# Table of density, mean nearest-neighbour distance and density of states near the Fermi level: crystals of three elements

PBEsol calculations in VASP gave the density, mean nearest-neighbour distance and density of states near the Fermi level listed here for 13 crystals of three elements.

| crystal | structure | density (g/cm³) | mean nearest-neighbour distance (Å) | DOS within 0.2 eV of the Fermi level (states/eV per atom) |
|---|---|---|---|---|
| SiGe4Sn5 | Cm | 5.406 | 2.5409 | 0.071 |
| LuGa5Co | P4/mmm | 8.566 | 2.5615 | 0.274 |
| ZrCo2Si6 | P-3m1 | 4.849 | 2.3222 | 0.299 |
| Cd3Ag3Sn2 | Pmm2 | 9.025 | 2.9016 | 0.319 |
| ZnCu2Ge | Heusler | 8.290 | 2.5835 | 0.321 |
| Zr4HfN5 | C2/m | 8.694 | 2.2494 | 0.323 |
| Hf2Al3Cu | Cm | 8.345 | 2.5922 | 0.365 |
| Nb3InN4 | Pm-3m | 8.433 | 2.2284 | 0.549 |
| AuSbTe2 | R3m | 9.029 | 2.8700 | 0.572 |
| TiMnSi2 | P2_1 | 5.128 | 2.3619 | 0.640 |
| AlW2C | R-3m | 12.899 | 2.3009 | 0.713 |
| Ti2TaAl6 | C222 | 4.910 | 2.7039 | 1.073 |
| Fe3NiN | Pm-3m | 7.800 | 2.0097 | 1.183 |

The density of states near the Fermi level does not follow the mean nearest-neighbour distance in any clear way here. Of all entries, Fe3NiN has the highest density of states near the Fermi level, at 1.183 states/eV per atom, while SiGe4Sn5 has the lowest, at 0.071 states/eV per atom.